Computed values: outward shift of the neighbours and maximum gap near the Fermi level of point defects in crystals that contain caesium

Here we look at 13 point defects in crystals that contain caesium. For each one, the table gives the outward shift of the neighbours and maximum gap near the Fermi level as calculated with PBE using GPAW.

<table>
<tr><th>crystal</th><th>crystal structure</th><th>defect</th><th>mean outward shift of neighbours (Å)</th><th>max. gap near the Fermi level (eV)</th></tr>
<tr><td>Cs3RbCl4</td><td>Cmmm</td><td>Rb-on-Cs antisite (site 2 of 2), cell of 32 atoms</td><td>−0.052</td><td>4.92</td></tr>
<tr><td>CsK3Cl4</td><td>Pm-3m</td><td>K-on-Cs antisite, cell of 32 atoms</td><td>−0.140</td><td>4.63</td></tr>
<tr><td>CsI</td><td>CsCl type</td><td>Cs vacancy, cell of 31 atoms</td><td>0.129</td><td>3.74</td></tr>
<tr><td>CsGaS2</td><td>C2/c</td><td>Cs vacancy, cell of 31 atoms</td><td>0.096</td><td>3.17</td></tr>
<tr><td>CsRbGa2S4</td><td>C2</td><td>Rb-on-Cs antisite, cell of 32 atoms</td><td>−0.043</td><td>2.88</td></tr>
<tr><td>CsCdF3</td><td>cubic perovskite</td><td>F vacancy, cell of 34 atoms</td><td>0.035</td><td>2.84</td></tr>
<tr><td>CsH</td><td>CsCl type</td><td>Cs vacancy, cell of 31 atoms</td><td>0.142</td><td>2.57</td></tr>
<tr><td>Cs2PdCl4</td><td>P4/mmm</td><td>Pd vacancy, cell of 27 atoms</td><td>0.443</td><td>2.29</td></tr>
<tr><td>Cs2Na2TeS</td><td>P4mm</td><td>Te-on-S antisite, cell of 24 atoms</td><td>0.163</td><td>2.11</td></tr>
<tr><td>Cs2CdHgF6</td><td>Fm-3m</td><td>Cs vacancy, cell of 29 atoms</td><td>0.080</td><td>1.98</td></tr>
<tr><td>CsAuSe</td><td>Cmcm</td><td>Cs vacancy, cell of 23 atoms</td><td>−0.054</td><td>1.84</td></tr>
<tr><td>Cs3SbAsI9</td><td>P3m1</td><td>Cs vacancy (site 1 of 3), cell of 27 atoms</td><td>0.008</td><td>1.30</td></tr>
<tr><td>CsAuBr3</td><td>I4/mmm</td><td>Cs vacancy, cell of 29 atoms</td><td>0.058</td><td>1.11</td></tr>
</table>

Next, look at maximum gap near the Fermi level against outward shift of the neighbours. Here the values do not follow any clear pattern. The 3 crystals that contain chlorine have a mean maximum gap near the Fermi level of 3.95 eV. For the others, the mean is 2.35 eV. Among these crystals, the Rb-on-Cs antisite in Cs3RbCl4 has the largest maximum gap near the Fermi level (4.92 eV). The smallest value, 1.11 eV, is found for the Cs vacancy in CsAuBr3.